## Crystals of space group Fd-3m: calculated band gap and lattice parameter a

Listed below are 6 crystals of space group Fd-3m together with their band gap and lattice parameter a, as calculated with PBE+D3 in CP2K 2026.2. Only the mean atomic mass is not a calculated quantity here. It is determined by the chemical formula.

```
crystal  band gap (eV)    a (Å)  mean atomic mass (u)
NaBiSe2            1.4  11.9863                  97.5
SnSe2              0.2  10.9871                  92.2
SnS2               1.0  10.4784                  60.9
Si3N4              3.4   7.7661                  20.0
GaH3               0.3   9.2745                  18.2
AlH3               3.2   8.9912                   7.5
```

Crystals with a higher mean atomic mass mostly show a larger lattice parameter a too, even if a few do not follow this pattern. Compare Si3N4 with GaH3. Although Si3N4 has the higher mean atomic mass (20.0 u versus 18.2 u), its lattice parameter a of 7.7661 Å is smaller than that of GaH3, which is 9.2745 Å. Of the crystals in the table, NaBiSe2 has the largest lattice parameter a, at 11.9863 Å, and Si3N4 the smallest, at 7.7661 Å. It is well known that PBE+D3 usually underestimates band gaps compared with measurement.